Computed effective hole mass, effective electron mass and band gap for crystals of space group C2/m

The table lists the effective hole mass, effective electron mass and band gap of 8 crystals of space group C2/m, calculated with PBEsol in Quantum ESPRESSO.

```
crystal     hole mass (mₑ)  electron mass (mₑ)  band gap (eV)
Ca3V2O8               2.20               1.916           3.41
Zr3Si2O10             1.49               1.376           2.70
Zr2HfTiO8             2.13               1.071           2.51
Al2AgAuO4             0.47               0.653           1.02
K2BrCl                1.55               0.398           4.57
LaTaPb2O6             0.83               0.359           1.82
SiSn3O8               1.47               0.224           1.37
ScAl2In3N6            0.52               0.198           1.81
```

A larger band gap is, for most entries, accompanied by a larger effective hole mass. One exception concerns Zr3Si2O10 and Zr2HfTiO8. The band gap is larger for Zr3Si2O10 (2.70 eV) than for Zr2HfTiO8 (2.51 eV), whereas the effective hole mass is smaller for Zr3Si2O10 (1.49 mₑ) than for Zr2HfTiO8 (2.13 mₑ). No crystal in the table exceeds the band gap of K2BrCl (4.57 eV), and none falls below that of Al2AgAuO4 (1.02 eV).